# Crystals of space group Pm that contain nitrogen: formation energy, mean nearest-neighbour distance and minimum direct gap

Here are 8 crystals of space group Pm that contain nitrogen, with their formation energy, mean nearest-neighbour distance and minimum direct gap as calculated with r2SCAN using VASP.

```
crystal     formation energy (eV/atom)  mean nearest-neighbour distance (Å)  minimum direct gap (eV)
GaIn3N4                         -0.226                                2.055                     0.36
GaInB2N4                        -0.496                                1.620                     1.05
Ge3Sn3N8                         0.082                                1.908                     1.13
ScAl3In4N8                      -0.829                                1.987                     1.43
La2In2N3F3                      -1.939                                2.220                     1.77
ZnAl2SiN4                       -1.273                                1.809                     3.01
HfSi4GeN8                       -1.107                                1.759                     3.44
GaAl3N4                         -1.435                                1.893                     4.15
```

La2In2N3F3 tops the list for mean nearest-neighbour distance with 2.220 Å, while GaInB2N4 comes last with 1.620 Å. Whatever connection there may be between mean nearest-neighbour distance and minimum direct gap, it does not show up in these numbers. With a mean nearest-neighbour distance of 1.908 Å against 1.893 Å, Ge3Sn3N8 and GaAl3N4 are close in that respect. Their minimum direct gaps are not, at 1.13 eV and 4.15 eV.